## The maximum zone-centre phonon frequency without LO shift, band gap and formation energy of crystals that contain aluminium

This table gives the maximum zone-centre phonon frequency without LO shift, band gap and formation energy of 8 crystals that contain aluminium. The figures were calculated, using HSE06 within VASP 6.6.1.

| crystal | max. phonon at Γ, no LO shift (cm⁻¹) | band gap (eV) | formation energy (eV/atom) |
|---|---|---|---|
| Al2O3 (R-3c) | 763 | 8.15 | -3.197 |
| LiMg2AlSe4 (I-42m) | 366 | 3.87 | -1.330 |
| Mg2AlAgSe4 (I-42m) | 359 | 2.87 | -1.102 |
| AlBN2 (R3m) | 1049 | 4.47 | -1.047 |
| MgZrAlIr (F-43m) | 341 | 1.46 | -0.806 |
| AlAgSe2 (I-42d) | 363 | 2.32 | -0.776 |
| AlAgTe2 (P-4m2) | 347 | 1.45 | -0.469 |
| Al2Co (antifluorite) | 334 | 0.00 | -0.098 |

- There is a tendency, rather than a strict rule, for a higher maximum zone-centre phonon frequency without LO shift to accompany a larger band gap.
- One case running against this is AlBN2, whose maximum zone-centre phonon frequency without LO shift (1049 cm⁻¹) exceeds that of Al2O3 (763 cm⁻¹) while its band gap (4.47 eV) is smaller than that of Al2O3 (8.15 eV).
- Of the crystals listed, AlBN2 has the highest maximum zone-centre phonon frequency without LO shift (1049 cm⁻¹) and Al2Co the lowest (334 cm⁻¹).